**Calculated lattice parameter a and maximum zone-centre phonon frequency without LO shift of crystals with the wurtzite structure**

For 10 crystals with the wurtzite structure, the lattice parameter a and maximum zone-centre phonon frequency without LO shift were calculated with WC using SIESTA, and the results are given in the table.

| crystal | a (Å) | max. phonon at Γ, no LO shift (cm⁻¹) |
|---|---|---|
| AlAs | 4.0305 | 358.3 |
| AlN | 3.1197 | 716.8 |
| SiSn | 4.2480 | 347.5 |
| CdTe | 4.5994 | 155.6 |
| AlP | 3.8794 | 438.8 |
| GaN | 3.1989 | 677.7 |
| MgSe | 4.2547 | 290.0 |
| BP | 3.2053 | 819.9 |
| HgSe | 4.3897 | 183.8 |
| ZnO | 3.2448 | 546.9 |

In most cases, the lattice parameter a is smaller where the maximum zone-centre phonon frequency without LO shift is higher. An exception to this tendency is provided by BP and AlN: BP has the higher maximum zone-centre phonon frequency without LO shift of the two (819.9 cm⁻¹ against 716.8 cm⁻¹), yet its lattice parameter a (3.2053 Å) is larger than that of AlN (3.1197 Å). The largest lattice parameter a in the table is found for CdTe (4.5994 Å), and the smallest lattice parameter a for AlN (3.1197 Å).